## Computed values of volume per atom, minimum direct gap and density for crystals of space group Immm

Listed below are the calculated volume per atom, minimum direct gap and density of 11 crystals of space group Immm. All values come from PBEsol calculations carried out in CP2K.

| crystal | volume per atom (Å³) | minimum direct gap (eV) | density (g/cm³) |
|---|---|---|---|
| LiC | 11.383 | 3.396 | 1.4 |
| Li5BrCl4 | 17.248 | 5.329 | 2.5 |
| MgZn3Cl8 | 20.926 | 2.859 | 3.3 |
| Ca2ZnO3 | 12.360 | 2.945 | 4.3 |
| MgZn3F8 | 11.549 | 3.982 | 4.5 |
| Sc2GaN3 | 10.722 | 1.658 | 5.2 |
| SrZn2O3 | 12.340 | 1.775 | 6.0 |
| HfSiGe2O8 | 9.995 | 1.956 | 6.6 |
| Hf3TiO8 | 11.781 | 2.558 | 8.4 |
| Hf2TiO6 | 10.028 | 1.754 | 9.2 |
| Lu2TaN3O | 12.927 | 0.156 | 10.8 |

- The minimum direct gap is largest for Li5BrCl4, at 5.329 eV, and smallest for Lu2TaN3O, at 0.156 eV.
- Crystals with a larger minimum direct gap tend to have a lower density.
- One exception concerns Hf3TiO8 and Sc2GaN3. The minimum direct gap is larger for Hf3TiO8 (2.558 eV) than for Sc2GaN3 (1.658 eV), while the density of Hf3TiO8, at 8.4 g/cm³, is higher than that of Sc2GaN3, at 5.2 g/cm³.
- The 6 crystals that contain oxygen have a mean minimum direct gap of 1.857 eV, while the others have a mean of 3.445 eV.